The table below lists the density of states near the Fermi level and defect formation energy of 8 oxygen interstitials, all calculated with PBE in Quantum ESPRESSO.

| crystal | crystal structure | defect | DOS within 0.4 eV of the Fermi level (states/eV per atom) | defect formation energy (eV) |
|---|---|---|---|---|
| KLiTi4O8 | F-43m | O interstitial, cell of 29 atoms | 0.22 | -3.5 |
| YB2 | P6/mmm | O interstitial, cell of 25 atoms | 0.29 | -2.0 |
| Si2Ge3C3 | P3m1 | O interstitial, cell of 33 atoms | 0.12 | -1.5 |
| RhPb2 | I4/mcm | O interstitial, cell of 25 atoms | 0.54 | -0.7 |
| Cu2SeO | P-4m2 | O interstitial, cell of 33 atoms | 0.40 | -0.1 |
| Re | hcp | O interstitial, cell of 37 atoms | 0.79 | 0.2 |
| Ru | fcc | O interstitial, cell of 28 atoms | 1.02 | 0.9 |
| CuPt | R-3m | O interstitial, cell of 33 atoms | 0.60 | 1.1 |

The defect formation energy ranges from -3.5 eV for the O interstitial in KLiTi4O8 up to 1.1 eV for the O interstitial in CuPt. As a general trend, a crystal with a higher density of states near the Fermi level tends to have a higher defect formation energy too. One case running against this is the O interstitial in KLiTi4O8, whose density of states near the Fermi level (0.22 states/eV per atom) exceeds that of the O interstitial in Si2Ge3C3 (0.12 states/eV per atom) while its defect formation energy (-3.5 eV) is lower than that of the O interstitial in Si2Ge3C3 (-1.5 eV).

All defects considered here are neutral. Their energies are given for atoms exchanged with the pure elements.